Here you will find calculated values of the minimum direct gaps for 6 crystals that contain sulfur. The calculations were done with MS0 in VASP. Before these calculations, all structures were relaxed with a different method, r2SCAN. The mean atomic mass in the table is not a result of the calculations. It follows directly from the chemical formula.

```
crystal	structure	minimum direct gap (eV)	mean atomic mass (u)
MgZnS2	Pmc2_1	3.5	38.5
Ga2S3	Imm2	2.2	47.1
ZnS	R3m	2.8	48.7
Ag6AsPS8	Pm	1.1	63.1
PtSnS4	Imma	1.5	73.7
Pb8Te4SeS3	R-3m	0.7	146.4
```

In most cases, a crystal whose mean atomic mass is higher has a minimum direct gap that is smaller, although there are exceptions. Compare ZnS with Ga2S3. Although ZnS has the higher mean atomic mass (48.7 u, against 47.1 u for Ga2S3), its minimum direct gap of 2.8 eV is larger than the 2.2 eV of Ga2S3.